Density of states near the Fermi level and Fermi velocity of crystals of three elements from calculation

The table lists the density of states near the Fermi level and Fermi velocity of 7 crystals of three elements, calculated with PW91 in FLEUR. The calculations start from structures previously relaxed with PBEsol. The mean atomic mass follows from the formula alone and does not depend on the calculations.

| crystal | structure | DOS within 0.2 eV of the Fermi level (states/eV per atom) | mean Fermi velocity (×10⁵ m/s) | mean atomic mass (u) |
|---|---|---|---|---|
| TaMoN | R3m | 0.6 | 4.019 | 97 |
| InCu2Ag | F-43m | 0.3 | 12.899 | 87 |
| GaCuAg | I4mm | 0.2 | 11.305 | 80 |
| NbCrGe | P3m1 | 0.7 | 3.198 | 73 |
| Fe2NiCu | R-3m | 0.8 | 3.324 | 58 |
| TiMoN2 | P-6m2 | 0.6 | 2.665 | 43 |
| ZrVB2 | P4/mmm | 0.4 | 6.179 | 41 |

The density of states near the Fermi level spans from 0.2 states/eV per atom for GaCuAg to 0.8 states/eV per atom for Fe2NiCu. Where the Fermi velocity is higher, the density of states near the Fermi level is usually lower. The trend does not hold for Fe2NiCu and TiMoN2. Although the Fermi velocity of Fe2NiCu is higher (3.324 ×10⁵ m/s compared with 2.665 ×10⁵ m/s), its density of states near the Fermi level is higher, at 0.8 states/eV per atom against 0.6 states/eV per atom.